Below are 8 crystals that contain magnesium with their formation energy, volume per atom and band gap. The values come from calculations with PBE, run in the unnamed plane-wave code.

| crystal | formation energy (eV/atom) | volume per atom (Å³) | band gap (eV) |
|---|---|---|---|
| Mg3ZnCd8Pd2Pt2 (Fmm2) | -0.25 | 18.59 | 0.000 |
| CaMg2HgTe4 (R3m) | -0.76 | 28.98 | 0.000 |
| MgAl2As2 (R-3m) | -0.37 | 21.92 | 0.000 |
| Li2Mg (Cmcm) | -0.04 | 20.49 | 0.000 |
| Mg5Zn3 (Amm2) | -0.04 | 19.13 | 0.000 |
| MgCoO2 (Cm) | -1.61 | 12.06 | 0.293 |
| Mg2Al3InS8 (R-3m) | -1.09 | 20.12 | 1.807 |
| Mg5ZnS6 (R3) | -1.33 | 22.61 | 3.092 |

Crystals with a higher formation energy mostly have a smaller band gap. Compare Mg2Al3InS8 and MgCoO2. Mg2Al3InS8 has a higher formation energy, -1.09 eV/atom against -1.61 eV/atom. Yet its band gap is larger, 1.807 eV against 0.293 eV.